Here we look at 12 crystals of space group C2/m. For each one, the formation energy and mean nearest-neighbour distance were calculated with SevenNet-l3i5, using SevenNet 0.13.0.

```
crystal,formation energy (eV/atom),mean nearest-neighbour distance (Å)
Zr4Cr3N7,-1.06,2.11
Mn3As2,-0.22,2.45
NbWSi4,-0.44,2.65
Al10GaInN12,-0.96,2.00
Ta2Nb2VN5,-0.96,2.11
TaNb2N3,-0.93,2.16
Al2O3,-3.01,1.80
Si6GeSnO16,-2.30,1.80
Rb2LuYMg8Sb8,-0.54,2.95
Y2Si2Se7,-0.92,2.39
TiIr3O8,-1.31,1.98
Tl6Br5Cl,-0.93,3.44
```

The formation energy of Y2Si2Se7 is -0.92 eV/atom, very close to the -0.93 eV/atom of Tl6Br5Cl. Their mean nearest-neighbour distance, on the other hand, is quite different, at 2.39 Å and 3.44 Å. There is a tendency here: the higher the formation energy, the larger the mean nearest-neighbour distance. It does not hold for every pair. Compared with Tl6Br5Cl, Mn3As2 has the higher formation energy (-0.22 eV/atom against -0.93 eV/atom), yet its mean nearest-neighbour distance of 2.45 Å is smaller than the 3.44 Å of Tl6Br5Cl.